# Bromine-doped crystals: change in volume per atom and maximum gap near the Fermi level

Here we look at 12 bromine-doped crystals. Their change in volume per atom and maximum gap near the Fermi level were calculated with PBEsol in the unnamed code and are given in the table.

```
crystal   crystal structure                      defect  change in volume (%)  max. gap near the Fermi level (eV)
BaTe              CsCl type  Br-doped, cell of 32 atoms                  −0.9                                 0.7
ZnS             zinc blende  Br-doped, cell of 32 atoms                   3.2                                 1.9
CdGeP2                I-42d  Br-doped, cell of 32 atoms                   1.8                                 0.4
GaAs               wurtzite  Br-doped, cell of 48 atoms                   1.9                                 0.3
Sc2S3                  Fddd  Br-doped, cell of 40 atoms                   0.0                                 0.9
Cd8Se3S5               P3m1  Br-doped, cell of 48 atoms                   1.7                                 0.5
Cu4SeO                P-43m  Br-doped, cell of 24 atoms                   1.1                                 0.8
GeO2               P4_12_12  Br-doped, cell of 24 atoms                  15.0                                 2.0
Zn5Se2S3                R3m  Br-doped, cell of 30 atoms                   3.4                                 1.2
SnO2                   Pbcn  Br-doped, cell of 24 atoms                   8.2                                 0.4
Ag2GeS3              Cmc2_1  Br-doped, cell of 48 atoms                   1.4                                 0.2
LiNbO2             P6_3/mmc  Br-doped, cell of 32 atoms                  31.7                                 0.6
```

Of the crystals in the table, Br-doped GeO2 has the largest maximum gap near the Fermi level, at 2.0 eV, and Br-doped Ag2GeS3 has the smallest maximum gap near the Fermi level, at 0.2 eV. Sorting by maximum gap near the Fermi level leaves the change in volume per atom without a clear pattern.